**Crystals of space group I-4: density and volume per atom**

The density and volume per atom in this table come from SevenNet-0 calculations in SevenNet 0.13.0 and cover 18 crystals of space group I-4.

```
crystal,density (g/cm³),volume per atom (Å³)
LiSiBO4,2.67,9.7
ZrHfSiGeO8,6.67,10.3
ZrHfTiGeO8,6.64,10.8
BPO4,2.65,11.0
ZrTiSn2O8,6.11,11.4
BeSO4,2.37,12.2
Zn4SiSnO8,4.92,12.9
BaCaTiSnO6,5.57,13.1
Nb3Si,7.39,17.2
Ba2WTeO8,5.57,17.7
Al5AsP4,2.60,21.3
AlGaCdS4,3.40,23.5
BiAsO4,3.86,25.0
GaInAg2Se4,5.42,27.4
Hg2GeSe4,6.53,28.7
In5As4P,5.21,28.8
TiHg2Se4,6.23,29.1
CuAgHgSnTe4,6.30,33.0
```

- I looked for a link between density and volume per atom here and did not find a clear one.
- To get the density, divide the mean atomic mass by the volume per atom. Taking u and Å³ as units, the conversion factor to g/cm³ is 1.6605.
- The largest volume per atom in the table belongs to CuAgHgSnTe4 (33.0 Å³), the smallest to LiSiBO4 (9.7 Å³).
- For ZrTiSn2O8 the density is 6.11 g/cm³ and for TiHg2Se4 it is 6.23 g/cm³, nearly the same, while the volume per atom is 11.4 Å³ for ZrTiSn2O8 and 29.1 Å³ for TiHg2Se4.
- Of the entries, 3 contain mercury. Their mean volume per atom is 30.3 Å³, while the other crystals come to 16.8 Å³.